Each of the 8 crystals of two elements in the table has its density and band gap listed, as calculated with revPBE+D3(BJ) in the unnamed plane-wave code.

| crystal | structure | density (g/cm³) | band gap (eV) |
|---|---|---|---|
| SnSe2 | P3m1 | 5.99 | 0.3 |
| BaS | rock salt | 4.38 | 2.3 |
| Li2S | antifluorite | 1.83 | 3.4 |
| CdS | zinc blende | 4.83 | 1.3 |
| SnO2 | rutile | 6.74 | 0.9 |
| CdSe | zinc blende | 5.63 | 0.7 |
| BAs | zinc blende | 5.34 | 1.2 |
| SiC | zinc blende | 3.27 | 1.4 |

Crystals with a higher density mostly have a smaller band gap. The tendency does not hold for BaS and SiC. The density of BaS is higher, at 4.38 g/cm³ against 3.27 g/cm³, but its band gap is larger: 2.3 eV against 1.4 eV. SnO2 tops the table in density with 6.74 g/cm³, while Li2S comes last with 1.83 g/cm³. For the 3 crystals that contain sulfur, the mean density is 3.68 g/cm³. For all other crystals it is 5.39 g/cm³.